Computed mean nearest-neighbour distance and density of crystals that contain molybdenum

For 19 crystals that contain molybdenum we compute the mean nearest-neighbour distance and density with CHGNet 0.3.0 in the chgnet package. The table gives the values. The column for the mean atomic mass follows from each formula and needs no calculation.

| crystal | structure | mean nearest-neighbour distance (Å) | mean atomic mass (u) | density (g/cm³) |
|---|---|---|---|---|
| MoTeO6 | P4/mbm | 1.925 | 40 | 4.83 |
| MoTe3O12 | Pmm2 | 1.903 | 42 | 4.89 |
| MgZnMo2O8 | P2 | 1.893 | 34 | 4.96 |
| Sr3FeMoO7 | I4mm | 2.114 | 44 | 5.23 |
| HfMoO5 | Amm2 | 1.927 | 51 | 5.76 |
| Sr3HfMoO7 | I4mm | 2.183 | 54 | 6.10 |
| Ta2MoO8 | Cmm2 | 1.887 | 53 | 6.18 |
| TaVMoSi6 | P2 | 2.518 | 55 | 6.67 |
| In6MoO12 | R-3 | 2.051 | 51 | 6.69 |
| HfMoSe4 | P4/mmm | 2.793 | 98 | 7.21 |
| Hf2TiMoO8 | P-42m | 1.984 | 52 | 8.02 |
| Nb3MoN4 | P-6m2 | 2.200 | 54 | 8.39 |
| MoC | rock salt | 2.189 | 54 | 8.54 |
| MoAs | I4_1md | 2.562 | 85 | 8.58 |
| ReMoN2O2 | Pc | 2.000 | 57 | 8.87 |
| Mo2N | I4_1/amd | 2.108 | 69 | 9.34 |
| WMo | CsCl type | 2.752 | 140 | 14.48 |
| Pt2Mo | Immm | 2.750 | 162 | 17.34 |
| Ir3Mo | P6_3/mmc | 2.722 | 168 | 19.00 |

HfMoSe4 has the largest mean nearest-neighbour distance in the table (2.793 Å), and Ta2MoO8 has the smallest mean nearest-neighbour distance (1.887 Å). The mean nearest-neighbour distance and the mean atomic mass tend to move together: where the mean nearest-neighbour distance is larger, the mean atomic mass is usually higher too. Sr3FeMoO7 departs from this tendency. Its mean nearest-neighbour distance is larger than that of Ta2MoO8 (2.114 Å against 1.887 Å), but its mean atomic mass is lower (44 u against 53 u). Nb3MoN4 and Mo2N also depart from the tendency. Nb3MoN4 has the larger mean nearest-neighbour distance of the two, at 2.200 Å against 2.108 Å, yet its mean atomic mass of 54 u is lower than the 69 u of Mo2N.